### Calculated elastic constant C44, Young's modulus and mean nearest-neighbour distance of crystals that contain phosphorus

We calculate the elastic constant C44, Young's modulus and mean nearest-neighbour distance of 14 crystals that contain phosphorus with SevenNet-l3i5 in SevenNet 0.13.0, and the table below gives the results. The mean atomic mass does not come from the calculations: it follows from the formula.

```
crystal	C44 (GPa)	Young's modulus (GPa)	mean nearest-neighbour distance (Å)	mean atomic mass (u)
EuPd2AsP (P4mm)	25.2	87.19	2.5674	94.14
Al2Ga4As3P3 (P3m1)	27.3	85.69	2.4162	54.21
Al2GaInP4 (P3m1)	29.5	93.31	2.4085	45.30
InP (R-3m)	12.5	47.33	2.4208	72.90
Ta2AsP (P-6m2)	142.0	229.64	2.5789	116.95
GaAlP2 (P4/mmm)	31.9	113.96	2.5367	39.66
Al2SbP (R3m)	25.8	71.66	2.4703	51.67
Mg2SnPBr3 (P4/mmm)	18.1	63.39	2.8007	62.57
Ta2NbWP4 (P3m1)	163.8	295.55	2.5071	95.32
Al8SbAs3P4 (R3m)	28.7	84.23	2.4202	42.89
Cr6As5P (R32)	77.7	127.31	2.4316	59.80
GaB2SbP2 (P3m1)	54.5	136.59	2.1087	45.84
Ta2CrWP4 (P3m1)	147.2	247.57	2.4503	90.20
Al3Ga2Sb2P3 (R3m)	29.6	81.01	2.4409	55.68
```

The elastic constant C44 is highest for Ta2NbWP4, at 163.8 GPa, and lowest for InP, at 12.5 GPa. In most cases, a higher Young's modulus goes with a higher elastic constant C44.

The tendency does not hold for EuPd2AsP and Al3Ga2Sb2P3. Although EuPd2AsP has the higher Young's modulus of the two, 87.19 GPa against 81.01 GPa, its elastic constant C44 of 25.2 GPa is lower than the 29.6 GPa of Al3Ga2Sb2P3. We split the table into the 3 crystals that contain tantalum and the others. The mean elastic constant C44 is 151.0 GPa for the first group and 32.8 GPa for the second.

Calculations of this kind do not show whether all of these crystals can be made, and some exist only on paper.